The lattice parameter c, mean nearest-neighbour distance and density of states near the Fermi level shown here for 6 crystals of the NiAs type come from PBE calculations run in GPAW 26.7.0.

| crystal | c (Å) | mean nearest-neighbour distance (Å) | DOS within 0.2 eV of the Fermi level (states/eV per atom) |
|---|---|---|---|
| YTe | 7.619 | 3.0976 | 0.73 |
| GaAs | 6.471 | 2.7095 | 0.44 |
| InAs | 6.853 | 2.8847 | 0.42 |
| BAs | 5.435 | 2.3250 | 0.32 |
| AlAs | 5.980 | 2.6515 | 0.20 |
| CdSe | 6.684 | 2.8778 | 0.02 |

The mean nearest-neighbour distance ranges from 2.3250 Å for BAs up to 3.0976 Å for YTe. The order by lattice parameter c and the order by mean nearest-neighbour distance are identical for every crystal in the table. Here the mean nearest-neighbour distance rises steadily as one element moves down its group: BAs 2.3250 Å, AlAs 2.6515 Å, GaAs 2.7095 Å, InAs 2.8847 Å.